**Results for crystals of space group R3m that contain arsenic: formation energy, density and volume per atom**

The table below lists the formation energy, density and volume per atom of 13 crystals of space group R3m that contain arsenic, calculated with MACE-MPA-0 in MACE. Note the mean atomic mass column: it comes straight from the formula rather than from the calculations.

| crystal | formation energy (eV/atom) | density (g/cm³) | mean atomic mass (u) | volume per atom (Å³) |
|---|---|---|---|---|
| RbLuAsI | -1.153 | 5.554 | 115.6 | 34.549 |
| Hg2AsCl | -0.201 | 6.714 | 127.9 | 31.629 |
| Ga2In2Sb3As | -0.159 | 5.358 | 101.2 | 31.350 |
| Ga3Sb4As7 | -0.067 | 4.841 | 87.2 | 29.905 |
| In4SbAsP2 | -0.174 | 5.038 | 89.7 | 29.579 |
| Al2In3As4P | -0.322 | 4.597 | 72.9 | 26.336 |
| Ga4InSbAs4 | -0.262 | 5.179 | 81.5 | 26.135 |
| Al5B2As5P2 | -0.207 | 3.529 | 42.4 | 19.932 |
| Al4Ga4AsP3N4 | -0.424 | 3.936 | 38.2 | 16.105 |
| InAsO3 | -1.532 | 4.903 | 47.5 | 16.103 |
| GaB3As4 | 0.069 | 5.291 | 50.2 | 15.765 |
| Al2Ga2AsN3 | -0.695 | 4.801 | 38.8 | 13.417 |
| Al4BiAs3O12 | -2.159 | 5.100 | 36.7 | 11.944 |

At the top of the range for volume per atom is RbLuAsI, with 34.549 Å³. At the bottom is Al4BiAs3O12, with 11.944 Å³. On the whole, the mean atomic mass is higher where the volume per atom is larger. Al5B2As5P2 and GaB3As4 go against this tendency. The volume per atom is larger for Al5B2As5P2 (19.932 Å³) than for GaB3As4 (15.765 Å³), whereas the mean atomic mass of Al5B2As5P2, 42.4 u, is lower than that of GaB3As4, 50.2 u. The 5 crystals that contain aluminium have a mean volume per atom of 17.547 Å³, compared with 26.877 Å³ for the others.